Table of mean nearest-neighbour distance and formation energy for crystals that contain arsenic

The table lists the calculated mean nearest-neighbour distance and formation energy of 10 crystals that contain arsenic. All values were obtained with r2SCAN in the unnamed code.

\begin{tabular}{lrr}
\hline
crystal & mean nearest-neighbour distance (Å) & formation energy (eV/atom) \\
\hline
Ca2AsH3O6 (P-62m) & 1.4440 & -1.764 \\
AlAsN2 (P3m1) & 1.9024 & -0.315 \\
Ga2B3As5 (R3m) & 2.1456 & -0.031 \\
Ga2In2AsP3 (Cm) & 2.4284 & -0.418 \\
Ta2V2Si4AsP3 (I4mm) & 2.5062 & -0.546 \\
AuSnAs (C2) & 2.5538 & -0.104 \\
Al2InSb2As (P3m1) & 2.6012 & -0.304 \\
In4SbAs2P (Cmmm) & 2.8113 & -0.100 \\
Ca2Cd3As3 (P4mm) & 2.9162 & -0.479 \\
Th4AsP3Te4 (I-42m) & 3.0491 & -1.347 \\
\hline
\end{tabular}

No consistent trend connects the mean nearest-neighbour distance with the formation energy here. The formation energy is highest for Ga2B3As5, at -0.031 eV/atom, and lowest for Ca2AsH3O6, at -1.764 eV/atom.